Crystals of space group R3m: elastic constant C13, longitudinal speed of sound and minimum optical phonon frequency

Here we turn to 7 crystals of space group R3m, whose elastic constant C13, longitudinal speed of sound and minimum optical phonon frequency were calculated with SevenNet-l3i5. All calculations were made in SevenNet, and the table below sets out the results.

```
crystal     C13 (GPa)  longitudinal speed of sound (km/s)  min. optical phonon at Γ (cm⁻¹)
ZrNbSiC         121.7                               6.730                           154.12
TiNbSiC         127.7                               6.695                           191.20
HfNbSiC         129.4                               5.664                           129.15
TaNbSiC         153.5                               5.568                           138.93
WMoC            193.2                               5.201                           122.21
In2SbP           28.0                               3.688                            45.45
Cs2HfI3Br3        5.0                               1.623                            15.11
```

The longitudinal speed of sound tends to follow the minimum optical phonon frequency. Crystals whose minimum optical phonon frequency is higher mostly show a higher longitudinal speed of sound, though not in every case. The tendency does not hold for TiNbSiC and ZrNbSiC. Here the crystal with the higher minimum optical phonon frequency, TiNbSiC (191.20 cm⁻¹ against 154.12 cm⁻¹), has the lower longitudinal speed of sound: 6.695 km/s against 6.730 km/s. The highest longitudinal speed of sound in the table belongs to ZrNbSiC (6.730 km/s), the lowest to Cs2HfI3Br3 (1.623 km/s).